## Crystals that contain iron: formation energy and degree of spin polarisation near the Fermi level

Here we compare 15 crystals that contain iron. For each one the table gives the formation energy and degree of spin polarisation near the Fermi level. The values come from PBE calculations in ABINIT.

| crystal | structure | formation energy (eV/atom) | degree of spin polarisation (%) |
|---|---|---|---|
| Fe3Si | Cu3Au type | −0.2418 | 60 |
| Fe2Ni | cubic Laves | 0.1780 | 23 |
| BiFeO3 | cubic perovskite | −1.0281 | 50 |
| FeCoB2 | Amm2 | −0.3568 | 31 |
| TiFeO3 | Cmcm | −2.0849 | 100 |
| NaNb2FeO6 | P4/mmm | −1.9944 | 73 |
| FeO | rock salt | −0.8912 | 100 |
| TaFePb2S6 | Fm-3m | −0.3640 | 32 |
| FeB | Pnma | −0.3779 | 71 |
| Sr2Fe2O5 | P4/mmm | −2.0442 | 73 |
| FeB | I4_1/amd | −0.3868 | 68 |
| Fe3Sb | Cu3Au type | 0.1337 | 41 |
| FeCoB2 | Pmn2_1 | −0.3611 | 66 |
| MgFeO3 | R-3 | −1.7695 | 100 |
| TiFeO3 | R-3 | −2.2185 | 100 |

The degree of spin polarisation near the Fermi level and the formation energy tend to move in opposite directions. A higher degree of spin polarisation near the Fermi level usually goes with a lower formation energy. An exception is Fe3Si against TaFePb2S6: Fe3Si has the higher degree of spin polarisation near the Fermi level of the two (60 % against 32 %), yet its formation energy of −0.2418 eV/atom is higher than that of TaFePb2S6 (−0.3640 eV/atom). We see the same break with FeO and NaNb2FeO6. For FeO, the degree of spin polarisation near the Fermi level is 100 % and the formation energy is −0.8912 eV/atom. For NaNb2FeO6, the degree of spin polarisation near the Fermi level is 73 % and the formation energy is −1.9944 eV/atom. So FeO has the higher degree of spin polarisation near the Fermi level, yet its formation energy is higher. Group the crystals. Those that contain oxygen (7 of them) average 85 % in degree of spin polarisation near the Fermi level. The remaining ones average 49 %.